Comparing minimum direct gap, effective electron mass and formation energy among crystals of space group I4_1/a

The table below lists the minimum direct gap, effective electron mass and formation energy of 8 crystals of space group I4_1/a. All values were calculated with r2SCAN in VASP 6.6.1.

| crystal | minimum direct gap (eV) | electron mass (mₑ) | formation energy (eV/atom) |
|---|---|---|---|
| SrMoS4 | 1.1 | 0.9 | -1.1315 |
| ZnMoO4 | 2.3 | 1.1 | -1.9401 |
| AgReO4 | 2.3 | 1.1 | -1.3449 |
| CaTeO4 | 2.9 | 0.5 | -1.9641 |
| HfSnO4 | 3.8 | 0.4 | -2.8218 |
| CaSeO4 | 4.4 | 0.6 | -1.8412 |
| ScTaO4 | 4.6 | 1.7 | -3.4489 |
| CaSO4 | 6.9 | 1.2 | -2.3881 |

In most cases, a crystal whose formation energy is higher has a minimum direct gap that is smaller. The tendency does not hold for every pair. Compare CaSeO4 and CaTeO4: CaSeO4 has the higher formation energy (-1.8412 eV/atom against -1.9641 eV/atom), while its minimum direct gap is larger (4.4 eV against 2.9 eV). If we separate the 3 crystals that contain calcium from the rest, we find an average minimum direct gap of 4.7 eV for this group and 2.8 eV for the remaining crystals.